# Calculated elastic constant C11, volume per atom and elastic constant C13 of crystals that contain bromine

Below are 10 crystals that contain bromine with their elastic constant C11, volume per atom and elastic constant C13. Each value was computed in UPET at the PET-MAD-S 1.6+D3(BJ) level.

| crystal | C11 (GPa) | volume per atom (Å³) | C13 (GPa) |
|---|---|---|---|
| CdPtBr6 (R-3m) | 10.18 | 35.466 | 7.88 |
| AuBr (P4_2/ncm) | 30.42 | 27.335 | 15.32 |
| Rb4TiPtBr12 (P-3m1) | 37.66 | 31.292 | 4.37 |
| LiSbBr4 (R-3m) | 43.14 | 26.438 | 29.19 |
| Cd2BrCl3 (P3m1) | 57.68 | 25.645 | 11.10 |
| ZnCd3Br2Cl6 (P3m1) | 59.31 | 24.692 | 10.22 |
| Mg2BrCl3 (P3m1) | 76.30 | 23.119 | 6.99 |
| Zn2BrCl3 (P3m1) | 79.96 | 21.889 | 8.65 |
| Zn2PBr (R3m) | 106.40 | 23.032 | 11.44 |
| WAsBr (P6_3mc) | 158.75 | 20.822 | 17.16 |

A higher elastic constant C11 usually goes with a smaller volume per atom in this table. The trend fails for Rb4TiPtBr12 against AuBr. Elastic constant C11: 37.66 GPa and 30.42 GPa. Volume per atom: 31.292 Å³ and 27.335 Å³. The volume per atom of Rb4TiPtBr12 is larger despite the higher elastic constant C11. Among the 3 crystals that contain zinc, the mean volume per atom is 23.204 Å³. Among the others it is 27.160 Å³. Of all entries, CdPtBr6 shows the largest volume per atom, 35.466 Å³. At the other end is WAsBr, with 20.822 Å³.